# Notes on point defects in crystals that contain magnesium: maximum gap near the Fermi level, defect formation energy and maximum shift of a host atom

Here are 7 point defects in crystals that contain magnesium. For each one we give the maximum gap near the Fermi level, defect formation energy and maximum shift of a host atom, calculated with PBEsol in VASP 6.6.1.

| crystal | crystal structure | defect | max. gap near the Fermi level (eV) | defect formation energy (eV) | max. shift of a host atom (Å) |
|---|---|---|---|---|---|
| MgSO4 | Cmcm | S vacancy, cell of 35 atoms | 3.848 | 9.17 | 1.148 |
| LiMgN | Pnma | Mg vacancy, cell of 23 atoms | 2.192 | 3.93 | 2.271 |
| CaMgZnO3 | P3m1 | Zn vacancy, cell of 23 atoms | 2.090 | 5.57 | 0.273 |
| Mg8SeS7 | P3m1 | S vacancy (site 6 of 7), cell of 47 atoms | 1.939 | 4.21 | 0.307 |
| MgTi2GeO6 | R3 | Ge vacancy, cell of 39 atoms | 1.447 | -0.53 | 0.358 |
| Mg2Zn4Te3S3 | P3m1 | Te vacancy (site 3 of 3), cell of 35 atoms | 0.552 | 2.92 | 0.640 |
| Mg3Sb2 | P-3m1 | Mg vacancy (7-fold site), −1.5% biaxial strain in the (0001) plane, cell of 44 atoms | 0.360 | 1.54 | 0.346 |

- Crystals with a larger maximum gap near the Fermi level tend to have a higher defect formation energy as well.
- Compare the Mg vacancy in LiMgN with the Zn vacancy in CaMgZnO3. The maximum gap near the Fermi level is 2.192 eV for the Mg vacancy in LiMgN and 2.090 eV for the Zn vacancy in CaMgZnO3. By the tendency, you would expect the opposite of what we find: the defect formation energy of the Mg vacancy in LiMgN is lower, 3.93 eV against 5.57 eV.
- Of all crystals here, the S vacancy in MgSO4 has the largest maximum gap near the Fermi level: 3.848 eV. The Mg vacancy in Mg3Sb2 has the smallest maximum gap near the Fermi level: 0.360 eV.
- The 3 crystals that contain oxygen have a mean maximum gap near the Fermi level of 2.462 eV. For the others the mean is 1.261 eV.